### Notes on crystals that contain ruthenium: Debye temperature, density and shear modulus

Calculations with r2SCAN+SOC in the unnamed code give the Debye temperature, density and shear modulus of 7 crystals that contain ruthenium. The table collects the results. The mean atomic mass is not a result of the calculations. It follows directly from the formula.

```
crystal     structure  elastic Debye temperature (K)  density (g/cm³)  mean atomic mass (u)  shear modulus (GPa)
TaRuSb   half-Heusler                         322.07            11.51                134.59                 77.6
NbRuSb   half-Heusler                         353.62             8.96                105.25                 73.0
VRuSb    half-Heusler                         323.48             8.39                 91.26                 53.8
TiRu        CsCl type                         502.40             8.57                 74.47                116.5
PdRuSi2        P4/mmm                         357.55             8.30                 65.91                 52.4
RuSi        CsCl type                         543.63             8.68                 64.58                123.7
AlRu        CsCl type                         537.04             8.02                 64.03                117.9
```

Crystals with a higher shear modulus tend to have a higher Debye temperature as well. The rule is not strict. Compare TaRuSb and PdRuSi2. The shear modulus of TaRuSb is higher, at 77.6 GPa against 52.4 GPa. Yet its Debye temperature is lower: 322.07 K against 357.55 K. In the series VRuSb 53.8 GPa, NbRuSb 73.0 GPa, TaRuSb 77.6 GPa, one element is replaced by the next one down its group. With each step, the shear modulus increases.